Calculated Fermi velocity and density of states near the Fermi level of crystals that contain copper

None of the numbers below were measured. The Fermi velocity and density of states near the Fermi level of these 7 crystals that contain copper were calculated with PBE in FLEUR. The structures themselves were not relaxed in these calculations. That step had been done earlier with PBEsol. The mean atomic mass is not a calculated result. It follows directly from each crystal's formula.

| crystal | mean Fermi velocity (×10⁵ m/s) | mean atomic mass (u) | DOS within 0.2 eV of the Fermi level (states/eV per atom) |
|---|---|---|---|
| InCuAu2 (Pmmm) | 11.2 | 143.08 | 0.292 |
| GaCdCu (Pmmm) | 10.4 | 81.89 | 0.313 |
| CuHg3 (I4/mmm) | 10.2 | 166.33 | 0.323 |
| Cu2PF (R-3m) | 5.8 | 44.27 | 0.325 |
| Cu2Pt (P-3m1) | 8.2 | 107.39 | 0.357 |
| CuBiTe2 (R3m) | 4.1 | 131.93 | 0.379 |
| NiCuPdSn (F-43m) | 7.1 | 86.84 | 0.493 |

No crystal in the table exceeds the Fermi velocity of InCuAu2, at 11.2 ×10⁵ m/s, and none falls below that of CuBiTe2, at 4.1 ×10⁵ m/s. A higher Fermi velocity mostly comes with a lower density of states near the Fermi level. Not every crystal fits. Cu2Pt has a Fermi velocity of 8.2 ×10⁵ m/s and Cu2PF one of 5.8 ×10⁵ m/s, so the Fermi velocity of Cu2Pt is higher. Yet the density of states near the Fermi level of Cu2Pt is higher: 0.357 states/eV per atom against 0.325 states/eV per atom.